Surface energy and work function of films that contain tantalum

Here 11 films that contain tantalum are set side by side by their surface energy and work function. Every value was computed with r2SCAN using GPAW.

| crystal | crystal structure | film | surface energy (J/m²) | work function (eV) |
|---|---|---|---|---|
| ZrTa2C3(001) | I4/mmm | 6.8 Å | 1.782 | 3.56 |
| TaFeSb(110) | half-Heusler | 6.2 Å | 2.235 | 4.18 |
| TaSiAs(100) | P4/nmm | 10.4 Å | 2.011 | 4.51 |
| Ta2NbRu3(110) | P4/mmm | 8.6 Å | 2.364 | 4.59 |
| Ta2NbIr(110) | Heusler | 9.0 Å | 2.684 | 4.63 |
| TaRu3(111) | Cu3Au type | 4.5 Å | 2.396 | 4.69 |
| Ta2W2Mo(010) | Cm | 9.0 Å | 3.066 | 4.73 |
| TaAsP(100) | C2/m | 12.1 Å | 1.677 | 4.78 |
| TaNiB2(001) | Pnma | 12.2 Å | 3.131 | 4.87 |
| TaWO4(010) | Cmmm | 3.5 Å | 1.542 | 5.16 |
| TaAs2(100) | C2/m | 4.1 Å | 1.127 | 5.22 |

In this set of crystals, the surface energy does not appear to depend in any clear way on the work function.